Crystals of four elements: density and volume per atom

For 15 crystals of four elements I calculated the density and volume per atom with PBEsol+U, using Quantum ESPRESSO, and collected the results in the table below. Keep in mind that the mean atomic mass comes from the formula, not from the calculations. These numbers do not show which of the crystals can be made. Some of them have so far only been described on paper.

```
crystal             density (g/cm³)  mean atomic mass (u)  volume per atom (Å³)
Mg2Hg2Te3S (Pmm2)             5.755                108.08                31.183
AlHgSbSe (R3m)                6.168                107.08                28.828
ZnCd3Te2S2 (Cmm2)             5.397                 90.24                27.768
HfTi2GeO8 (P3)                2.664                 39.57                24.666
CsVMo2O8 (P-3m1)              3.761                 41.98                18.532
Cs2KCrF6 (Fm-3m)              4.340                 47.09                18.018
Rb2KCrF6 (Fm-3m)              3.640                 37.60                17.156
MgZn2CdO4 (Amm2)              5.096                 41.43                13.502
ScIn2Cu3O6 (P-3m1)            5.853                 46.77                13.268
HfTiPb2O6 (P4mm)              9.231                 73.68                13.254
LaTaSi2O8 (I-4m2)             5.936                 42.00                11.750
InGaZnO4 (R3m)                6.384                 44.85                11.664
ScZnGaO4 (R3m)                5.149                 34.87                11.245
LiPtClO6 (P312)               5.878                 37.05                10.468
LiNiClO6 (P312)               3.841                 21.90                 9.467
```

Looking down the columns, crystals with a larger volume per atom usually also show a higher mean atomic mass. For HfTi2GeO8 and HfTiPb2O6, the volume per atom is 24.666 Å³ and 13.254 Å³, and the mean atomic mass is 39.57 u and 73.68 u. Here the crystal with the larger volume per atom has the lower mean atomic mass, against the tendency.